### Data for films that contain lithium: ionisation energy, electron affinity and minimum direct gap

The following table contains calculated values of the ionisation energy, electron affinity and minimum direct gap for 6 films that contain lithium. The calculations were carried out in GPAW with r2SCAN+D3(BJ). The geometries were taken from an earlier relaxation with PBE.

| crystal | crystal structure | film | ionisation energy (eV) | electron affinity (eV) | minimum direct gap (eV) |
|---|---|---|---|---|---|
| NaLiC2(100) | Imm2 | 8.1 Å | 4.85 | 0.8 | 4.001 |
| Li2CO3(001) | C2/c | 5.8 Å | 6.33 | 0.6 | 5.853 |
| Li2InCuP2(001) | – | 7 Å, Li at the surface | 3.52 | 2.6 | 0.996 |
| LiBeAs(100) | P4/nmm | 11.3 Å | 4.38 | 2.8 | 2.026 |
| LiI(110) | rock salt | 8.5 Å | 6.29 | 1.8 | 4.496 |
| LiGaSe2(11-20) | R3m | 4.1 Å | 6.56 | 3.5 | 3.045 |

Li2CO3(001) is found to have the largest minimum direct gap in the table (5.853 eV), while Li2InCuP2(001) has the smallest (0.996 eV). As a rule, the crystals with the larger electron affinity are those with the smaller minimum direct gap. LiGaSe2(11-20) and Li2InCuP2(001) run against this tendency. Although LiGaSe2(11-20) has the larger electron affinity (3.5 eV, compared with 2.6 eV for Li2InCuP2(001)), its minimum direct gap of 3.045 eV is larger than the 0.996 eV of Li2InCuP2(001).